Table of formation energy, mean nearest-neighbour distance and elastic constant C12: crystals that contain barium

Here you will find 10 crystals that contain barium together with their formation energy, mean nearest-neighbour distance and elastic constant C12. Every value comes from a PBEsol calculation run in VASP 6.6.1.

```
crystal        structure  formation energy (eV/atom)  mean nearest-neighbour distance (Å)  C12 (GPa)
BaCaLi2Bi2         P-3m1                       -0.87                               3.0349      13.92
BaNa2IN           P4/mmm                       -0.62                               2.7131      24.87
BaAuAs             P-6m2                       -0.94                               2.8815      54.80
BaNaTi2O6         P4/mmm                       -2.78                               2.1211     118.40
BaCuAs             P-6m2                       -0.77                               2.7643      39.37
BaSrSi      half-Heusler                       -0.32                               3.3431      11.93
BaTiS3              P4mm                       -1.69                               2.5345      51.54
BaNa2NCl          P4/mmm                       -0.73                               2.6120      15.30
Ba2SnS3            P-3m1                       -1.54                               3.0539      29.07
BaLi4Se2I2        P4/mmm                       -1.38                               2.7295      22.10
```

At the upper end of the elastic constant C12 range is BaNaTi2O6, with 118.40 GPa. At the lower end is BaSrSi, with 11.93 GPa. As a rule of thumb for this set, the higher the formation energy, the lower the elastic constant C12, with some exceptions. An example that goes the other way: the formation energy of BaNa2IN (-0.62 eV/atom) is higher than that of BaCaLi2Bi2 (-0.87 eV/atom), and still BaNa2IN has a higher elastic constant C12, 24.87 GPa compared with 13.92 GPa.

Keep in mind that these results say nothing about whether each crystal can be made. Some are known only from calculations.